### Defect formation energy, maximum shift of a host atom and outward shift of the neighbours for a set of point defects in crystals that contain antimony

Using PET-OMat-S as implemented in UPET, the defect formation energy, maximum shift of a host atom and outward shift of the neighbours of 7 point defects in crystals that contain antimony were calculated. The results are shown below.

```json
[
  {"crystal": "Li6BiSb", "crystal structure": "R-3m", "defect": "Bi-on-Sb antisite, −0.5% biaxial strain in the (0001) plane, cell of 32 atoms", "defect formation energy (eV)": 0.5, "max. shift of a host atom (Å)": 0.031, "mean outward shift of neighbours (Å)": 0.03},
  {"crystal": "GeSb2Te4", "crystal structure": "–", "defect": "Sb vacancy (site 2 of 2), sheet, cell of 27 atoms", "defect formation energy (eV)": 1.0, "max. shift of a host atom (Å)": 0.265, "mean outward shift of neighbours (Å)": -0.05},
  {"crystal": "Ga2SbP", "crystal structure": "P-4m2", "defect": "Ga-on-P antisite, cell of 32 atoms", "defect formation energy (eV)": 1.4, "max. shift of a host atom (Å)": 0.148, "mean outward shift of neighbours (Å)": 0.05},
  {"crystal": "GaIn4Sb3As2", "crystal structure": "R3m", "defect": "In-on-As antisite (site 2 of 2), cell of 30 atoms", "defect formation energy (eV)": 1.5, "max. shift of a host atom (Å)": 0.140, "mean outward shift of neighbours (Å)": 0.12},
  {"crystal": "SrCu2Sb2", "crystal structure": "P4/nmm", "defect": "Sb vacancy (5-fold site), cell of 29 atoms", "defect formation energy (eV)": 2.4, "max. shift of a host atom (Å)": 0.472, "mean outward shift of neighbours (Å)": -0.37},
  {"crystal": "CoSb3", "crystal structure": "Im-3", "defect": "Co-on-Sb antisite, cell of 32 atoms", "defect formation energy (eV)": 2.5, "max. shift of a host atom (Å)": 0.283, "mean outward shift of neighbours (Å)": -0.07},
  {"crystal": "CaCuSb", "crystal structure": "P6_3/mmc", "defect": "Ca vacancy, cell of 23 atoms", "defect formation energy (eV)": 2.8, "max. shift of a host atom (Å)": 0.153, "mean outward shift of neighbours (Å)": -0.02}
]
```

As a rule, though with some exceptions, the crystals with the larger outward shifts of the neighbours have the smaller maximum shifts of a host atom. Not every pair follows the pattern. For the Ga-on-P antisite in Ga2SbP and the Bi-on-Sb antisite in Li6BiSb, the outward shifts of the neighbours are 0.05 Å and 0.03 Å, so the Ga-on-P antisite in Ga2SbP has the larger outward shift of the neighbours, yet the maximum shifts of a host atom are 0.148 Å and 0.031 Å, and the maximum shift of a host atom of the Ga-on-P antisite in Ga2SbP is the larger one.